Listed here are 15 crystals that contain oxygen with their effective electron mass, formation energy and minimum direct gap, calculated with PBEsol in CP2K 2026.2. The mean atomic mass is not a calculated result. It follows from the formula.

| crystal | structure | electron mass (mₑ) | mean atomic mass (u) | formation energy (eV/atom) | minimum direct gap (eV) |
|---|---|---|---|---|---|
| HfSiO4 | Fmmm | 1.125 | 45 | -2.94 | 4.680 |
| LaTiAlSnO6 | F-43m | 1.069 | 43 | -2.80 | 2.126 |
| ZrSiO4 | Fmmm | 1.064 | 31 | -2.88 | 4.244 |
| TiSi2GeO8 | Immm | 0.810 | 25 | -2.50 | 1.471 |
| ZrSiO4 | Pmn2_1 | 0.770 | 31 | -2.92 | 2.464 |
| HfTiO4 | I-4m2 | 0.761 | 48 | -3.39 | 2.505 |
| YSc2AlO6 | P-6m2 | 0.611 | 30 | -3.28 | 3.366 |
| Sr3HfTi2O9 | Cmmm | 0.607 | 45 | -3.35 | 2.480 |
| Ba2ZrHfO6 | Fm-3m | 0.469 | 64 | -3.47 | 3.231 |
| Zn2PHO5 | P-1 | 0.400 | 27 | -1.77 | 3.240 |
| HfGeO4 | Pmn2_1 | 0.350 | 53 | -2.62 | 1.849 |
| Lu2AlGaS5O | Cm | 0.303 | 62 | -1.64 | 0.892 |
| In2SiGeO7 | Cm | 0.288 | 40 | -1.91 | 2.365 |
| CaSn2PbO6 | P4mm | 0.244 | 58 | -1.62 | 1.889 |
| Cd4SiSnO8 | F-43m | 0.186 | 52 | -1.47 | 0.411 |

The minimum direct gap tends to fall as the formation energy rises. For HfSiO4 and Ba2ZrHfO6 the order is not as expected. HfSiO4 has a higher formation energy (-2.94 eV/atom against -3.47 eV/atom) and a larger minimum direct gap (4.680 eV against 3.231 eV).

Crystals that contain tin (3 of them) have a mean minimum direct gap of 1.475 eV, compared with 2.732 eV for the others. Although ZrSiO4 (Fmmm) and ZrSiO4 (Pmn2_1) have similar formation energies, -2.88 eV/atom and -2.92 eV/atom, their minimum direct gaps of 4.244 eV and 2.464 eV are clearly different. The minimum direct gap is largest for HfSiO4 and smallest for Cd4SiSnO8.